# Computed formation energy and density of states near the Fermi level for crystals of three elements

Calculated formation energy and density of states near the Fermi level (method r2SCAN, code GPAW) are tabulated for 11 crystals of three elements. Mean atomic masses are taken from the chemical formula, not calculated.

| crystal | formation energy (eV/atom) | DOS within 0.2 eV of the Fermi level (states/eV per atom) | mean atomic mass (u) |
|---|---|---|---|
| MgSc2Ga2 (P4/mbm) | -0.58 | 0.629 | 50.73 |
| ZrSnS4 (Cmmm) | -1.05 | 0.049 | 56.36 |
| ZrTiS4 (R-3m) | -1.31 | 0.364 | 44.56 |
| ZrMoN2 (R-3m) | -1.07 | 0.504 | 53.80 |
| NbVN2 (Pmm2) | -1.27 | 0.107 | 42.97 |
| Al2CuRh (P4/mmm) | -0.69 | 0.282 | 55.10 |
| Au3PdSn4 (P2/m) | -0.23 | 0.320 | 146.52 |
| WSiGe (Fdd2) | 0.08 | 0.375 | 94.85 |
| MgSc2C2 (P-3m1) | -0.30 | 0.045 | 27.65 |
| Na2CdPb (F-43m) | -0.24 | 0.111 | 91.40 |
| Ta3Al2C5 (C2/m) | -0.36 | 0.164 | 65.69 |

In the table, MgSc2C2 has the lowest density of states near the Fermi level, 0.045 states/eV per atom, and MgSc2Ga2 the highest, 0.629 states/eV per atom. Density of states near the Fermi level and mean atomic mass show no consistent trend with respect to each other here.